Calculations with PW91, performed in SIESTA, yield the volume per atom and band gap of the 6 crystals that contain zinc listed below. No calculation enters the mean atomic mass, which is given by the formula of each crystal.

| crystal | structure | volume per atom (Å³) | mean atomic mass (u) | band gap (eV) |
|---|---|---|---|---|
| ZnPtAs2 | R3m | 23.016 | 103 | 0.0 |
| Hf2ZnIN3 | P4/mmm | 15.282 | 84 | 0.0 |
| LiZnPd2 | Heusler | 13.787 | 71 | 0.0 |
| Mg5Zn3Se8 | R3m | 20.661 | 59 | 0.2 |
| Mg5Zn3S8 | R3m | 17.777 | 36 | 0.8 |
| Mg5Zn3O8 | R3m | 9.909 | 28 | 2.0 |

The series Mg5Zn3O8 2.0 eV, Mg5Zn3S8 0.8 eV, Mg5Zn3Se8 0.2 eV differs in one element only, taken from successive periods of the same group. The band gap decreases monotonically along it. A higher mean atomic mass goes, as a rule, with a smaller band gap.